Listed here are 7 aluminium-doped crystals that contain arsenic with their distance to the site's neighbours and change in volume per atom, each obtained from an LDA calculation in CP2K 2026.2.

| crystal | crystal structure | defect | mean distance to neighbours (Å) | change in volume (%) |
|---|---|---|---|---|
| Ga3InSb2As2 | P3m1 | Al-doped, +1.6% biaxial strain in the (0001) plane, cell of 32 atoms | 2.61 | -0.034 |
| In2SbAs | P-4m2 | Al-doped, cell of 32 atoms | 2.57 | -1.211 |
| ZnSiAsP | Cc | Al-doped, cell of 32 atoms | 2.37 | 0.675 |
| As2Te3 | C2/m | Al-doped, cell of 30 atoms | 2.68 | 0.488 |
| ZnCdSn2As4 | I-4 | Al-doped, cell of 40 atoms | 2.47 | 0.708 |
| Ge2As2Te5 | P-3m1 | Al-doped, cell of 36 atoms | 2.84 | -1.399 |
| In6As5N | P31m | Al-doped, cell of 36 atoms | 1.88 | -1.524 |

The largest distance to the site's neighbours in the table belongs to Al-doped Ge2As2Te5, at 2.84 Å, and the smallest to Al-doped In6As5N, at 1.88 Å. Here, change in volume per atom seems unrelated to distance to the site's neighbours.